## Distance to the site's neighbours, substitution energy and change in volume per atom across copper-doped crystals

The table lists distance to the site's neighbours, substitution energy and change in volume per atom for 10 copper-doped crystals, all computed with r2SCAN in VASP 6.6.1.

```
crystal,crystal structure,defect,mean distance to neighbours (Å),substitution energy (eV),change in volume (%)
AlPtMo6,Pm-3,"Cu-doped, cell of 32 atoms",2.75,1.4,-0.7
NaZnSb,P4/nmm,"Cu-doped, cell of 24 atoms",2.73,0.3,-1.5
Pd,fcc,"Cu-doped, cell of 27 atoms",2.73,-0.3,-0.7
NbCr2,cubic Laves,"Cu-doped, cell of 24 atoms",2.50,0.4,-0.1
CdHgS2,R3m,"Cu-doped, cell of 28 atoms",2.30,0.4,-2.9
Zn2CdS3,P3m1,"Cu-doped, cell of 24 atoms",2.28,1.2,-3.3
ThNi2B2C,I4/mmm,"Cu-doped, cell of 30 atoms",2.17,0.8,0.7
ZnO,rock salt,"Cu-doped, cell of 32 atoms",2.14,2.0,0.1
Mg3ZnO4,C2/m,"Cu-doped, cell of 32 atoms",2.13,2.1,-0.2
CaMgF4,I4_1md,"Cu-doped, cell of 24 atoms",2.08,7.1,-4.3
```

Crystals with a larger distance to the site's neighbours mostly have a lower substitution energy. Compare Cu-doped AlPtMo6 and Cu-doped CdHgS2: the distance to the site's neighbours of Cu-doped AlPtMo6 is larger (2.75 Å against 2.30 Å), while its substitution energy is higher (1.4 eV against 0.4 eV). The substitution energy ranges from -0.3 eV for Cu-doped Pd to 7.1 eV for Cu-doped CaMgF4.

Energies refer to neutral defects, and the pure elements serve as the reservoir for exchanged atoms.